This table lists the band gaps of 11 crystals that contain aluminium, calculated with r2SCAN+rVV10 in VASP 6.6.1. Prior to these calculations, all structures had been relaxed using rVV10. The mean atomic mass is determined by the formula and is therefore independent of the method used.

| crystal | structure | band gap (eV) | mean atomic mass (u) |
|---|---|---|---|
| AlBN2 | P-6m2 | 2.853 | 16.45 |
| AlB3N4 | Amm2 | 2.972 | 14.43 |
| Al2AsI | Cm | 0.000 | 63.95 |
| AlBN2 | Pmma | 2.765 | 16.45 |
| AlB5N6 | P-6m2 | 3.719 | 13.76 |
| AlGe2SbTe5 | P3m1 | 0.000 | 103.56 |
| Al5InSbN5 | P3m1 | 0.000 | 36.79 |
| AlGaBN3 | P-3m1 | 1.731 | 24.92 |
| Al4Ga2As3I3 | Cm | 0.000 | 71.07 |
| AlB3N4 | P-6m2 | 3.026 | 14.43 |
| YAlBN3 | P-3m1 | 0.000 | 28.12 |

The mean band gap is 2.438 eV for the 7 crystals that contain boron and 0.000 eV for the rest of the table. As a tendency, the band gap is smaller for crystals whose mean atomic mass is higher.